# Worked example on crystals of the CsCl type: shear modulus and transverse speed of sound

We calculated the shear modulus and transverse speed of sound for 14 crystals of the CsCl type with PBEsol in Quantum ESPRESSO 7.5. The results are given in the table. The column for mean atomic mass did not come from the calculations. It was worked out from the formula.

```
crystal	shear modulus (GPa)	mean atomic mass (u)	transverse speed of sound (km/s)
RbI	8	106.2	1.35
CsI	8	129.9	1.29
TlCl	12	119.9	1.27
LaAg	14	123.4	1.35
SrCd	18	100.0	1.84
CaHg	24	120.3	1.75
ScCd	37	78.7	2.43
TaV	51	115.9	2.02
HfBe	73	93.8	2.64
ZrRu	85	96.1	3.00
TiFe	102	51.9	3.84
HfRu	105	139.8	2.73
TiRu	115	74.5	3.62
CrW	138	117.9	3.08
```

Reading down the column, we found the highest transverse speed of sound for TiFe (3.84 km/s) and the lowest transverse speed of sound for TlCl (1.27 km/s). Crystals with a higher shear modulus mostly had a higher transverse speed of sound as well, though the tendency was not strict. For CrW compared with TiFe, the tendency was reversed. The shear modulus was 138 GPa against 102 GPa, while the transverse speed of sound was 3.08 km/s against 3.84 km/s, so CrW had the higher shear modulus and still the lower transverse speed of sound. We split the table into the 3 crystals that contain ruthenium and the others. The mean transverse speed of sound was 3.12 km/s for the first group and 2.08 km/s for the second.